Each row of the table is one of 9 films that contain scandium. The columns give the surface energy and mean nearest-neighbour distance from PET-OMAD-S calculations. UPET 0.3.1 was used for all of them.

| crystal | crystal structure | film | surface energy (J/m²) | mean nearest-neighbour distance (Å) |
|---|---|---|---|---|
| YSc2N3(10-10) | P-3m1 | 11.3 Å | 3.0 | 2.1276 |
| Sc2Ta2GaAs(110) | F222 | 6.8 Å | 1.9 | 2.6857 |
| Sc2AlIn3N6(010) | C2/m | 9.6 Å | 1.8 | 2.1195 |
| Sc3InN4(110) | P4/mmm | 6.8 Å | 1.2 | 2.1976 |
| YScN2(110) | P4/mmm | 9.4 Å | 1.1 | 2.2312 |
| CuScO2(11-20) | P6_3/mmc | 6.5 Å | 1.0 | 1.8536 |
| Sc3In2N5(010) | Immm | 4.6 Å | 1.0 | 2.1779 |
| La3Sc(100) | Imm2 | 5.4 Å | 0.8 | 3.2415 |
| NaScZn4N4(100) | P2/m | 17.3 Å | 0.7 | 2.0551 |

The surface energy is highest for YSc2N3(10-10) (3.0 J/m²). It is lowest for NaScZn4N4(100) (0.7 J/m²). There is no clear tendency linking the mean nearest-neighbour distance to the surface energy here. Compare YSc2N3(10-10) with Sc2AlIn3N6(010). The mean nearest-neighbour distance is almost equal, 2.1276 Å against 2.1195 Å. The surface energy, however, is 3.0 J/m² against 1.8 J/m².